## Calculated effective electron mass and mean nearest-neighbour distance of crystals of four elements

Calculated values (PBE, VASP) of the effective electron mass and mean nearest-neighbour distance are tabulated for 18 crystals of four elements.

| crystal | electron mass (mₑ) | mean nearest-neighbour distance (Å) |
|---|---|---|
| Pb5Te2SeS2 (I4mm) | 1.5 | 2.95 |
| MnCd5Te4Se2 (Cm) | 0.1 | 2.70 |
| SrCaNCl (R3m) | 0.6 | 2.65 |
| Zr2Co2BiSb (R3m) | 1.7 | 2.63 |
| Mg3Cd2TeS4 (R3m) | 0.2 | 2.53 |
| Al5GaSb2As4 (Pmm2) | 0.1 | 2.52 |
| MgZn2Cd3S6 (P3m1) | 0.2 | 2.44 |
| Y6ScInN8 (P2/m) | 0.2 | 2.40 |
| ScBiSeO2 (I4mm) | 0.3 | 2.38 |
| Y2Hf2InN5 (R-3m) | 0.2 | 2.35 |
| CaNb2Sn3O9 (P-3m1) | 0.4 | 2.10 |
| Mg2TiSnO6 (P4/mmm) | 0.3 | 2.08 |
| ZrTa2GeO8 (P-4m2) | 0.8 | 2.07 |
| Y4AlGa3N8 (P-4) | 0.3 | 2.05 |
| ScAl2In3N6 (Cm) | 0.2 | 2.00 |
| Zr2HfGeO8 (I-4) | 1.3 | 1.95 |
| Si2GeSnO8 (P-1) | 0.3 | 1.82 |
| SiGe2SnO8 (P3) | 0.5 | 1.71 |

The effective electron mass is of no clear help in judging the mean nearest-neighbour distance for these crystals. Of all entries, the mean nearest-neighbour distance is largest for Pb5Te2SeS2, at 2.95 Å, and smallest for SiGe2SnO8, at 1.71 Å.